# Band gaps of crystals that contain zinc

The table below lists band gaps for 9 crystals that contain zinc. These are calculated values, obtained with RPBE using VASP. The atomic positions and cell shapes were taken from a prior PBEsol relaxation. Unlike the other columns, the mean atomic mass does not depend on the calculations. It is given by the formula.

| crystal | structure | band gap (eV) | mean atomic mass (u) |
|---|---|---|---|
| ZnSiO3 | Imm2 | 2.621 | 28.29 |
| ZnNi | P4/mmm | 0.000 | 62.04 |
| MgZn7 | P-6m2 | 0.000 | 60.25 |
| ZnCdGeO4 | Imma | 0.907 | 44.92 |
| ZnCdTeSe | R3m | 0.917 | 96.09 |
| Cs2Zn3GeAs4 | C222 | 0.000 | 83.43 |
| ZnCdSnO4 | Pmc2_1 | 0.933 | 51.50 |
| ZnCu3 | Pmmm | 0.000 | 64.00 |
| ZnSiO3 | R-3 | 3.997 | 28.29 |

A similar band gap does not mean a similar mean atomic mass. ZnCdGeO4 has 0.907 eV and ZnCdTeSe has 0.917 eV, yet the mean atomic masses are 44.92 u and 96.09 u. In most cases, a crystal whose band gap is larger has a mean atomic mass that is lower.

ZnCdTeSe goes against this. Its band gap is larger than that of MgZn7 (0.917 eV against 0.000 eV), yet its mean atomic mass is higher (96.09 u against 60.25 u). The mean band gap is 2.115 eV for the 4 crystals that contain oxygen and 0.183 eV for all the others.